The following table holds calculated values. It gives the density and mean nearest-neighbour distance for 15 crystals of four elements. The calculations used SevenNet-0 in SevenNet. The formula of each crystal gives its mean atomic mass. No calculation is involved in that value.

```
crystal      structure  density (g/cm³)  mean nearest-neighbour distance (Å)  mean atomic mass (u)
Ba2CuP2O8         C2/m              4.0                                1.757                    41
AlB4P4N            R3m              3.0                                1.862                    21
K2Sr2Si2O7         P-3              3.0                                1.910                    32
LaAgW2O8          C2/m              7.1                                1.963                    62
YbWSnO6           P4mm              7.6                                2.006                    64
Li2NbBiO6         C2/m              5.1                                2.064                    41
Li4YTaO6            C2              5.2                                2.065                    33
KScSn2O6          Pmm2              4.9                                2.100                    42
Ba2LaTaO6         Amm2              6.3                                2.161                    69
Sr2HfNbO6         I4/m              6.6                                2.181                    54
BaZr2PbO6         Amm2              6.7                                2.188                    62
Al4NiIr2Ru        Cmmm             10.2                                2.575                    82
Li2MgZnAg4        R-3m              6.6                                2.733                    67
AlGa2In3Sb6       C222              5.2                                2.755                   103
MnPb3Te2Se2         Pm              7.1                                2.854                   136
```

Li2NbBiO6 and AlGa2In3Sb6 have nearly the same density, 5.1 g/cm³ and 5.2 g/cm³. Their mean atomic mass differs clearly, with 41 u against 103 u. As a rule, a higher density goes with a higher mean atomic mass in this table.

LaAgW2O8 and AlGa2In3Sb6 form an exception. LaAgW2O8 has the higher density of the two, with 7.1 g/cm³ against 5.2 g/cm³. Its mean atomic mass, however, is lower, with 62 u against 103 u. Why is AlGa2In3Sb6 the less dense crystal? Its atoms are heavier than those of LaAgW2O8. But they also occupy more space, with 33.31 Å³ per atom against 14.44 Å³. Density equals mean atomic mass over volume per atom. The larger volume outweighs the larger mass.